**Table of work function, surface energy and density of states near the Fermi level for films with (100) faces that contain silicon**

Here we collect 10 films with (100) faces that contain silicon and list their work function, surface energy and density of states near the Fermi level. All values were calculated with LDA, using VASP 6.6.1.

\begin{tabular}{lrrrrr}
\hline
crystal & crystal structure & film & work function (eV) & surface energy (J/m²) & DOS within 0.2 eV of the Fermi level (states/eV per atom) \\
\hline
Si2Pb3C(100) & I-4m2 & 6.2 Å & 4.25 & 0.4 & 0.4 \\
SrSi(100) & Cmcm & 4.7 Å & 2.82 & 1.0 & 1.3 \\
TiCoNiSi6(100) & I4mm & 7.2 Å & 4.93 & 1.7 & 0.4 \\
TiTaSi4(100) & Pmma & 7.1 Å & 4.65 & 1.8 & 0.4 \\
NiPtSiGe(100) & P2\_1 & 10.8 Å & 5.03 & 2.0 & 0.4 \\
MoSiGe(100) & Pmn2\_1 & 8.4 Å & 4.89 & 2.4 & 0.3 \\
YIr2Si2(100) & I4/mmm & 12.0 Å & 4.61 & 2.4 & 0.5 \\
TiSi(100) & Pnma & 12.8 Å & 3.21 & 2.7 & 0.5 \\
HfSi(100) & Pnma & 6.8 Å & 3.17 & 2.8 & 0.5 \\
Hf2Si(100) & I4/mcm & 12.9 Å & 3.24 & 2.9 & 0.6 \\
\hline
\end{tabular}

If we sort the table by work function, NiPtSiGe(100) comes out on top with 5.03 eV and SrSi(100) at the bottom with 2.82 eV. Here density of states near the Fermi level and work function tend to go in opposite directions: where the density of states near the Fermi level is higher, the work function is mostly smaller. The tendency does not hold everywhere. Take NiPtSiGe(100) and MoSiGe(100): NiPtSiGe(100) has the higher density of states near the Fermi level, 0.4 states/eV per atom against 0.3 states/eV per atom, but its work function of 5.03 eV is larger than the 4.89 eV of MoSiGe(100).